Crystals of space group P6_3/mmc: calculated elastic constant C44 and density

The table lists the elastic constant C44 and density of 9 crystals of space group P6_3/mmc, calculated with optB88-vdW in CP2K 2026.2.

| crystal | C44 (GPa) | density (g/cm³) |
|---|---|---|
| Si | 56 | 2.291 |
| BP | 7 | 2.135 |
| GaP | 3 | 3.299 |
| InSe | 8 | 5.189 |
| Sn | 17 | 5.251 |
| LiTaTe2 | 33 | 7.928 |
| Ge | 35 | 4.978 |
| ReTe2 | 11 | 8.784 |
| LiTaSe2 | 45 | 7.823 |

ReTe2 has the highest density in the table, at 8.784 g/cm³, while BP has the lowest, at 2.135 g/cm³. The density shows no obvious dependence on the elastic constant C44 across the table.